## Values of density of states near the Fermi level, surface energy and work function for films that contain titanium

Listed here are the density of states near the Fermi level, surface energy and work function of 11 films that contain titanium. Each value was computed with PBE in GPAW 26.7.0.

\begin{tabular}{lrrrrr}
\hline
crystal & crystal structure & film & DOS within 0.2 eV of the Fermi level (states/eV per atom) & surface energy (J/m²) & work function (eV) \\
\hline
TiRe(010) & Cmmm & 9.1 Å & 1.23 & 2.51 & 4.77 \\
TiCoSi(001) & Pnma & 13.8 Å & 1.07 & 2.70 & 3.74 \\
TiNbGe4(010) & Amm2 & 5.6 Å & 0.80 & 1.45 & 4.45 \\
TiPtSi2(010) & Pmn2\_1 & 11.3 Å & 0.76 & 1.46 & 3.97 \\
TiSi2(001) & Cmcm & 3.6 Å & 0.75 & 1.68 & 4.32 \\
TiH2(111) & fluorite & 10.2 Å & 0.75 & 1.28 & 4.15 \\
HfTiN2(100) & P4/nmm & 7.8 Å & 0.53 & 2.58 & 3.54 \\
TiSnTe4(110) & Imma & 11.4 Å & 0.48 & 0.12 & 4.74 \\
TiWO4(001) & P2/c & 7.3 Å & 0.40 & 1.05 & 4.45 \\
TiN(001) & rock salt & 12.7 Å & 0.37 & 1.21 & 2.91 \\
HfTiCN(110) & P4/mmm & 8.9 Å & 0.24 & 1.43 & 3.09 \\
\hline
\end{tabular}

Crystals with a higher density of states near the Fermi level mostly have a higher surface energy too. One exception is TiNbGe4(010) against HfTiN2(100). TiNbGe4(010) has the higher density of states near the Fermi level (0.80 states/eV per atom against 0.53 states/eV per atom), but its surface energy is lower: 1.45 J/m² against 2.58 J/m². The density of states near the Fermi level is highest for TiRe(010) (1.23 states/eV per atom) and lowest for HfTiCN(110) (0.24 states/eV per atom).